In this section we turn to 8 point defects in crystals that contain sulfur, whose maximum shift of a host atom, outward shift of the neighbours and gap between filled and empty levels were calculated with rev-vdW-DF2 using VASP and are set out in the table below.

```json
[
  {"crystal": "Sb4Te2Se3S", "crystal structure": "Cm", "defect": "Se-on-Te antisite (site 2 of 2), cell of 30 atoms", "max. shift of a host atom (Å)": 0.043, "mean outward shift of neighbours (Å)": -0.03, "gap between filled and empty levels (eV)": 0.38},
  {"crystal": "PtSnS4", "crystal structure": "P-3m1", "defect": "S vacancy (next to 3 Pt), cell of 23 atoms", "max. shift of a host atom (Å)": 0.046, "mean outward shift of neighbours (Å)": 0.03, "gap between filled and empty levels (eV)": 0.39},
  {"crystal": "WMoSe2S2", "crystal structure": "P-6m2", "defect": "Se vacancy, cell of 23 atoms", "max. shift of a host atom (Å)": 0.064, "mean outward shift of neighbours (Å)": -0.05, "gap between filled and empty levels (eV)": 0.37},
  {"crystal": "WMoTe2S2", "crystal structure": "P-6m2", "defect": "Te-on-S antisite, cell of 24 atoms", "max. shift of a host atom (Å)": 0.086, "mean outward shift of neighbours (Å)": 0.08, "gap between filled and empty levels (eV)": 0.22},
  {"crystal": "Mo4Se7S", "crystal structure": "P3m1", "defect": "Se-on-Mo antisite (site 1 of 4), cell of 36 atoms", "max. shift of a host atom (Å)": 0.208, "mean outward shift of neighbours (Å)": 0.16, "gap between filled and empty levels (eV)": 0.00},
  {"crystal": "CdPbSeS", "crystal structure": "R3m", "defect": "Se vacancy, cell of 27 atoms", "max. shift of a host atom (Å)": 0.242, "mean outward shift of neighbours (Å)": -0.03, "gap between filled and empty levels (eV)": 0.13},
  {"crystal": "WMoTeS3", "crystal structure": "P3m1", "defect": "Te-on-Mo antisite, cell of 24 atoms", "max. shift of a host atom (Å)": 0.296, "mean outward shift of neighbours (Å)": 0.22, "gap between filled and empty levels (eV)": 0.00},
  {"crystal": "MnC2S2N2", "crystal structure": "P-1", "defect": "N-on-C antisite, cell of 28 atoms", "max. shift of a host atom (Å)": 0.542, "mean outward shift of neighbours (Å)": 0.17, "gap between filled and empty levels (eV)": 0.49}
]
```

Among these crystals the outward shift of the neighbours is largest for the Te-on-Mo antisite in WMoTeS3, at 0.22 Å, and smallest for the Se vacancy in WMoSe2S2, at -0.05 Å. Comparing the maximum shift of a host atom with the outward shift of the neighbours, one finds that the two mostly rise together, a larger maximum shift of a host atom going with a larger outward shift of the neighbours in most of the table. Compare the Se vacancy in CdPbSeS and the Te-on-S antisite in WMoTe2S2. Although the maximum shift of a host atom of the Se vacancy in CdPbSeS is larger (0.242 Å against 0.086 Å), its outward shift of the neighbours (-0.03 Å) is smaller than the 0.08 Å of the Te-on-S antisite in WMoTe2S2. Averaged over the 4 crystals that contain selenium, the outward shift of the neighbours comes to 0.01 Å, compared with 0.12 Å for the remainder.